The band gaps given here for 16 crystals that contain selenium are computed values. They come from TASK calculations carried out with GPAW 26.7.0. The atomic positions and cell shapes were taken from a prior r2SCAN relaxation. The column for mean atomic mass needs no calculation. The formula of each crystal determines it.

| crystal | structure | band gap (eV) | mean atomic mass (u) |
|---|---|---|---|
| Hg6Te3Se2S | P3m1 | 0.0 | 148 |
| SnPb5Se6 | C2/m | 1.0 | 136 |
| Pb2SeS | R-3m | 1.4 | 131 |
| Pb2SeS | P-4m2 | 1.6 | 131 |
| GaAgHg2Se4 | I-42m | 0.6 | 112 |
| NaBiSe2 | R-3m | 2.2 | 97 |
| Ba2SeS | P4/mmm | 3.5 | 96 |
| Ge2Sb2Se5 | Cm | 0.3 | 87 |
| In4Cu2AsPSe4 | C222 | 0.4 | 84 |
| MnCdSe2 | Cm | 2.4 | 81 |
| Ga2Se3 | Cc | 2.4 | 75 |
| Zn2BeTeSe2 | P3m1 | 2.7 | 71 |
| Mg4Te3Se | P-4m2 | 4.2 | 70 |
| ZrSeO | P4/nmm | 1.4 | 62 |
| BeSe | zinc blende | 4.0 | 44 |
| Li2Ga2SeS3 | C2 | 4.4 | 41 |

Of all crystals listed, Li2Ga2SeS3 has the largest band gap (4.4 eV). Hg6Te3Se2S has the smallest band gap (0.0 eV). In this table, the mean atomic mass mostly falls as the band gap rises. A few crystals may depart from this. The trend does not hold for Ba2SeS and ZrSeO. Ba2SeS has a larger band gap than ZrSeO (3.5 eV and 1.4 eV). Its mean atomic mass of 96 u is still higher than the 62 u of ZrSeO. Pb2SeS (P-4m2) and In4Cu2AsPSe4 form another exception. The band gap of Pb2SeS (P-4m2) (1.6 eV) is larger than that of In4Cu2AsPSe4 (0.4 eV). The mean atomic mass of Pb2SeS (P-4m2) (131 u) is, however, higher than that of In4Cu2AsPSe4 (84 u).